## Calculated mean nearest-neighbour distance, surface energy and work function for a set of films that contain niobium

We report mean nearest-neighbour distance, surface energy and work function of 12 films that contain niobium, all computed with PBEsol using GPAW.

| crystal | crystal structure | film | mean nearest-neighbour distance (Å) | surface energy (J/m²) | work function (eV) |
|---|---|---|---|---|---|
| TaNb(110) | CsCl type | 9.3 Å | 2.7484 | 2.43 | 4.735 |
| TaNbAsP(010) | Imm2 | 6.8 Å | 2.4995 | 2.72 | 4.733 |
| Nb2Al(11-20) | P6_3/mmc | 7.0 Å | 2.7018 | 2.24 | 4.579 |
| TaNb2Al9(001) | Immm | 11.5 Å | 2.6922 | 2.15 | 4.398 |
| NbP(110) | I4_1md | 3.5 Å | 2.4428 | 2.42 | 4.338 |
| TaNbP2(110) | Pmm2 | 3.5 Å | 2.4472 | 2.47 | 4.338 |
| NbWSi2Ge2(100) | C2/m | 16.3 Å | 2.6142 | 1.95 | 4.265 |
| Ta2NbC3(001) | Immm | 18.9 Å | 2.1867 | 3.69 | 4.261 |
| Ti2NbAl3(10-10) | P-3m1 | 7.8 Å | 2.6541 | 2.05 | 4.087 |
| NbS(11-20) | WC type | 8.2 Å | 2.4617 | 1.58 | 4.081 |
| TaNb2N3(10-10) | R32 | 4.4 Å | 2.0925 | 3.34 | 4.014 |
| Ti2NbN3(001) | I4/mmm | 19.2 Å | 2.0881 | 1.58 | 3.256 |

The work function is largest for TaNb(110), at 4.735 eV, and smallest for Ti2NbN3(001), at 3.256 eV. A larger mean nearest-neighbour distance tends to go with a larger work function. Counter to this, the work function of Ti2NbAl3(10-10) (4.087 eV) is smaller than that of NbP(110) (4.338 eV), although Ti2NbAl3(10-10) has the larger mean nearest-neighbour distance (2.6541 Å against 2.4428 Å). TaNb2Al9(001) and TaNbAsP(010) also deviate, since TaNb2Al9(001) has the larger mean nearest-neighbour distance (2.6922 Å vs. 2.4995 Å) but the smaller work function (4.398 eV vs. 4.733 eV).